For 11 crystals that contain indium, the minimum direct gaps were calculated with HSE06+D3(BJ) using VASP 6.6.1, and the results are gathered in the following table. Before these calculations were carried out, the crystal structures had been relaxed with a different method, PBEsol. Whereas the other quantities were calculated, the mean atomic mass is obtained directly from the formula of each crystal.

| crystal | structure | mean atomic mass (u) | minimum direct gap (eV) |
|---|---|---|---|
| AlInO3 | R3c | 38.0 | 4.13 |
| Ga2InN3 | P-3m1 | 49.4 | 2.62 |
| AlIn2N3 | P-3m1 | 49.8 | 2.32 |
| In2O3 | P3_121 | 55.5 | 1.81 |
| Al3InAs4 | R3m | 61.9 | 1.82 |
| GaInSeS | Pmn2_1 | 73.9 | 2.14 |
| AlGa2InSb4 | P3m1 | 96.0 | 0.61 |
| AlInCu2Te4 | I-4 | 97.4 | 1.47 |
| Al2GaIn3Sb6 | Cm | 99.9 | 0.83 |
| GaInSb2 | R3m | 107.0 | 0.26 |
| InSb | wurtzite | 118.3 | 0.45 |

Looking across the table, the mean atomic mass is mostly lower where the minimum direct gap is larger, even if this does not hold for every pair of crystals. GaInSeS runs against this tendency: its minimum direct gap of 2.14 eV is larger than that of In2O3 (1.81 eV), yet its mean atomic mass, 73.9 u, is higher than the 55.5 u found for In2O3.